Here I collect 15 crystals of space group R3c and give their Poisson's ratio, elastic constant C44, volume per atom and transverse speed of sound, each calculated with MACE-MPA-0 using MACE.

| crystal | Poisson's ratio | C44 (GPa) | volume per atom (Å³) | transverse speed of sound (km/s) |
|---|---|---|---|---|
| MgSiO3 | 0.243 | 120.23 | 8.7 | 5.892 |
| CuSiO3 | 0.309 | 80.39 | 8.8 | 4.354 |
| ScAlO3 | 0.260 | 101.47 | 10.0 | 5.086 |
| AlInO3 | 0.269 | 84.40 | 10.6 | 3.909 |
| ScFeO3 | 0.313 | 69.04 | 11.3 | 3.986 |
| CuSnO3 | 0.396 | 32.42 | 11.5 | 2.379 |
| MgHfO3 | 0.267 | 93.61 | 11.7 | 3.541 |
| YGaO3 | 0.284 | 58.06 | 11.8 | 3.244 |
| MnSnO3 | 0.326 | 66.56 | 12.4 | 3.356 |
| AlInC3N6 | 0.315 | 27.16 | 12.6 | 3.703 |
| CdSnO3 | 0.302 | 66.47 | 12.8 | 3.045 |
| ScInC3N6 | 0.334 | 25.04 | 14.2 | 3.087 |
| AlInS3 | 0.327 | 25.19 | 19.8 | 2.818 |
| AlInSe3 | 0.345 | 16.83 | 23.4 | 1.986 |
| AlBiSe3 | 0.368 | 12.11 | 25.7 | 1.461 |

I find the largest volume per atom for AlBiSe3, 25.7 Å³, and the smallest for MgSiO3, 8.7 Å³. As a tendency, the volume per atom falls as the elastic constant C44 rises in this table. The tendency does not hold for MnSnO3 and CuSnO3. The elastic constant C44 of MnSnO3 is 66.56 GPa and that of CuSnO3 is 32.42 GPa, but the volume per atom of MnSnO3, 12.4 Å³, is larger than the 11.5 Å³ of CuSnO3. For AlInO3 10.6 Å³, AlInS3 19.8 Å³, AlInSe3 23.4 Å³, where one element is replaced by the next heavier member of its group, the volume per atom goes up every time.